The table below lists the Young's modulus and bulk modulus of 13 crystals that contain cadmium, calculated with r2SCAN+rVV10 in VASP 6.6.1. Unlike the other columns, the mean atomic mass is taken from the formula rather than calculated.

| crystal | mean atomic mass (u) | Young's modulus (GPa) | bulk modulus (GPa) |
|---|---|---|---|
| CdO (rock salt) | 64.2 | 149 | 155 |
| CdS (rock salt) | 72.2 | 104 | 86 |
| CdSe (rock salt) | 95.7 | 89 | 74 |
| Cd3Te2Se (P-3m1) | 111.9 | 72 | 61 |
| CdAg (CsCl type) | 110.1 | 63 | 96 |
| LaCd (CsCl type) | 125.7 | 52 | 47 |
| RbCdCl3 (cubic perovskite) | 60.8 | 44 | 38 |
| MgCdHgSe3 (P3m1) | 95.7 | 40 | 52 |
| Cd4Se3S (P3m1) | 89.8 | 40 | 55 |
| CdSe (zinc blende) | 95.7 | 39 | 54 |
| CdSe (wurtzite) | 95.7 | 39 | 54 |
| MgCdHgTe3 (P3m1) | 120.0 | 36 | 41 |
| CdTe (wurtzite) | 120.0 | 36 | 42 |

By and large, Young's modulus increases along with bulk modulus across these crystals. Compare CdSe (zinc blende) with RbCdCl3. The bulk modulus of CdSe (zinc blende) is higher (54 GPa against 38 GPa), yet its Young's modulus (39 GPa) is lower than that of RbCdCl3 (44 GPa).